The table lists effective electron mass and elastic constant C11 for 18 crystals that contain cadmium, calculated at the r2SCAN level with the unnamed code.

\begin{tabular}{lrr}
\hline
crystal & electron mass (mₑ) & C11 (GPa) \\
\hline
ZnCd3Te2Se2 (P3m1) & 0.096 & 63.80 \\
Be2CdHgS4 (P3m1) & 0.219 & 94.09 \\
ZnCdHgTe3 (P3m1) & 0.048 & 67.07 \\
ZnCdHgSe3 (P3m1) & 0.050 & 79.19 \\
Zn2CdHgS4 (P3m1) & 0.144 & 93.02 \\
Ca2CdHgS4 (P3m1) & 0.176 & 63.53 \\
Al2CdTe4 (P-42m) & 0.229 & 51.78 \\
K4CdP2 (R-3m) & 0.289 & 31.52 \\
Cd2SeO (P-4m2) & 0.071 & 113.58 \\
ZrCdN2 (P3m1) & 0.276 & 315.01 \\
MgCd5Se3S3 (P3m1) & 0.144 & 82.89 \\
Zn2CdTe3 (P6\_3mc) & 0.106 & 71.74 \\
Cd5HgSe3S3 (P3m1) & 0.086 & 81.68 \\
ZnCd3Se4 (P-43m) & 0.101 & 68.66 \\
Li2CdSiTe4 (I-4) & 0.624 & 38.51 \\
CsCd4P3 (R-3m) & 0.080 & 89.95 \\
Mg2ZnCdO4 (P3m1) & 0.288 & 171.10 \\
CdS (wurtzite) & 0.158 & 84.33 \\
\hline
\end{tabular}

ZrCdN2 has the highest elastic constant C11 (315.01 GPa), K4CdP2 the lowest (31.52 GPa). No clear trend links the effective electron mass to the elastic constant C11 for these crystals. K4CdP2 and Mg2ZnCdO4 match closely in effective electron mass, at 0.289 mₑ and 0.288 mₑ, yet their elastic constants C11 are 31.52 GPa and 171.10 GPa.